**Crystals that contain nitrogen compared by longitudinal speed of sound and shear modulus**

For 13 crystals that contain nitrogen we have calculated the longitudinal speed of sound and shear modulus with SevenNet-l3i5+D3(BJ), using SevenNet, and the results are collected in the following table.

| crystal | structure | longitudinal speed of sound (km/s) | shear modulus (GPa) |
|---|---|---|---|
| Mg4SiGe3N8 | P1 | 8.16 | 85.9 |
| YBe2N2Cl | P-6m2 | 7.18 | 52.5 |
| AlGaIn6N8 | Pm | 5.80 | 56.1 |
| YAlN2 | P3m1 | 6.76 | 40.6 |
| ScGaIn4N6 | P3 | 5.73 | 50.0 |
| ScAl2GaN4 | P4mm | 9.10 | 139.2 |
| Al5GaN6 | P31m | 9.63 | 112.2 |
| Sc4AlN5 | I4/mmm | 9.88 | 149.1 |
| ScAl5N6 | R3 | 9.60 | 92.8 |
| Sc8AlGaN10 | R-3m | 8.95 | 119.1 |
| Ti2SN2 | Cmc2_1 | 4.44 | 16.4 |
| Be2InN2Cl | P-6m2 | 7.63 | 75.1 |
| AlGa2As3N6 | Cm | 5.46 | 40.0 |

- The table suggests that the longitudinal speed of sound generally follows the shear modulus: crystals whose shear modulus is higher mostly have a longitudinal speed of sound that is higher too.
- ScAl2GaN4 is one case that doesn't fit. Its shear modulus of 139.2 GPa is higher than the 112.2 GPa of Al5GaN6. Its longitudinal speed of sound of 9.10 km/s is lower than the 9.63 km/s of Al5GaN6.
- Averaging over the 5 crystals that contain scandium, we obtain a longitudinal speed of sound of 8.65 km/s, whereas the rest of the table gives 6.88 km/s.
- The longitudinal speed of sound is highest for Sc4AlN5, where it reaches 9.88 km/s, and lowest for Ti2SN2, where it comes to 4.44 km/s.